Crystals of space group Pc compared by formation energy, lattice parameter a and density

This table collects 7 crystals of space group Pc together with their formation energy, lattice parameter a and density. The values come from calculations with PBE, run in Quantum ESPRESSO.

```
crystal,formation energy (eV/atom),a (Å),density (g/cm³)
AlGaPN,-0.4300,5.86,3.7
AlGaAsN,-0.3108,5.96,4.3
TiVO4,-2.6714,5.49,4.3
AlGaSbN,-0.2611,6.58,5.2
Ti3MoN2,-1.0916,5.23,5.9
TaAlO4,-2.8629,4.81,7.5
LuTaO4,-3.2628,5.16,9.6
```

There is a tendency here: a higher formation energy usually goes along with a larger lattice parameter a. The trend is not followed by Ti3MoN2 and TiVO4. The formation energy of Ti3MoN2 is higher (-1.0916 eV/atom, against -2.6714 eV/atom for TiVO4), while the lattice parameter a of Ti3MoN2, at 5.23 Å, is smaller than the 5.49 Å of TiVO4. In the series AlGaPN -0.4300 eV/atom, AlGaAsN -0.3108 eV/atom, AlGaSbN -0.2611 eV/atom, one element moves down its group step by step, and the formation energy increases with each step. The formation energy runs from -3.2628 eV/atom for LuTaO4 up to -0.2611 eV/atom for AlGaSbN.